Listed are 10 crystals that contain lithium with their elastic constant C33 and elastic constant C12, all calculated with PET-OMat-S as implemented in UPET.

| crystal | structure | C33 (GPa) | C12 (GPa) |
|---|---|---|---|
| Li2P2C | I4/mmm | 31 | 10 |
| Li4AsCl | R-3m | 32 | 13 |
| Li2FeTe2 | P-4m2 | 36 | 10 |
| LiAl2AgTe4 | I-4 | 44 | 27 |
| LiIn2AgSe4 | I-4 | 48 | 29 |
| LiBeBi | P4/nmm | 51 | 21 |
| Li2InSb | P4/mmm | 54 | 36 |
| LiAu2H6 | P321 | 99 | 36 |
| LiAl2HgPd4 | R-3m | 110 | 101 |
| LiFe6Si4 | R-3m | 331 | 160 |

A higher elastic constant C33 generally goes with a higher elastic constant C12 across these crystals. Compare Li2FeTe2 with Li4AsCl: the elastic constant C33 is 36 GPa against 32 GPa, while the elastic constant C12 is 10 GPa against 13 GPa, so the elastic constant C12 of Li2FeTe2 is lower despite its higher elastic constant C33.